### Crystals that contain sodium: Debye temperature, Poisson's ratio, Young's modulus and volume per atom

Calculated values of Debye temperature, Poisson's ratio, Young's modulus and volume per atom are given for 7 crystals that contain sodium. All calculations were carried out in SIESTA at the LDA level.

```
crystal	elastic Debye temperature (K)	Poisson's ratio	Young's modulus (GPa)	volume per atom (Å³)
Ba2NaBrO6 (Fm-3m)	462.06	0.241	162.0	13.2
NaLiCl2 (P4/mmm)	382.06	0.247	52.9	18.4
NaLiSe (P4/nmm)	319.10	0.237	50.8	20.7
NaLi2Sb (P6_3mc)	302.97	0.213	48.6	21.6
Na4H3Cl (Pm-3m)	447.22	0.213	47.9	16.3
Na3P (P6_3/mmc)	361.89	0.250	44.4	22.0
NaLiBr2 (P4/mmm)	258.69	0.253	43.1	22.0
```

For most crystals in the table, a larger volume per atom is accompanied by a lower Debye temperature. One deviation is found for Na3P and NaLi2Sb. The volume per atom is 22.0 Å³ for Na3P and 21.6 Å³ for NaLi2Sb, while the Debye temperature is 361.89 K and 302.97 K, so the Debye temperature of Na3P is higher despite its larger volume per atom. Of the crystals listed, 4 contain lithium. Their mean volume per atom is 20.7 Å³, against 17.2 Å³ for the remaining entries.